For 10 crystals that contain copper, the shear modulus and mean nearest-neighbour distance have been calculated with PET-OMat-S, using UPET. The results are collected in the table below. The mean atomic mass listed in the table is not a result of the calculations but follows directly from the chemical formula.

| crystal | structure | shear modulus (GPa) | mean atomic mass (u) | mean nearest-neighbour distance (Å) |
|---|---|---|---|---|
| LiTi4CuS8 | F-43m | 28.78 | 37.0 | 2.34 |
| Al4NiCu3 | Pmmm | 29.48 | 44.7 | 2.53 |
| Sc2Cu2SeS3 | C2 | 11.99 | 49.0 | 2.38 |
| AlNiCu3 | R3m | 51.75 | 55.3 | 2.53 |
| Al4Ni4CuIr | Cm | 55.48 | 59.8 | 2.47 |
| VCu3 | P4/mmm | 47.61 | 60.4 | 2.52 |
| NbAlCuRh | P4mm | 79.82 | 71.6 | 2.62 |
| Co2NiCu11Pt2 | I4/mmm | 56.99 | 79.1 | 2.54 |
| Ni3Cu2AuSn2 | Pm | 33.29 | 92.2 | 2.60 |
| CuPt3 | Cu3Au type | 67.07 | 162.2 | 2.75 |

Where the shear modulus is higher, the mean nearest-neighbour distance is usually larger too. This does not hold for Al4Ni4CuIr and Ni3Cu2AuSn2. The shear modulus is 55.48 GPa for Al4Ni4CuIr and 33.29 GPa for Ni3Cu2AuSn2, while the mean nearest-neighbour distance is 2.47 Å and 2.60 Å, so the mean nearest-neighbour distance of Al4Ni4CuIr is smaller. The shear modulus ranges from 11.99 GPa for Sc2Cu2SeS3 to 79.82 GPa for NbAlCuRh.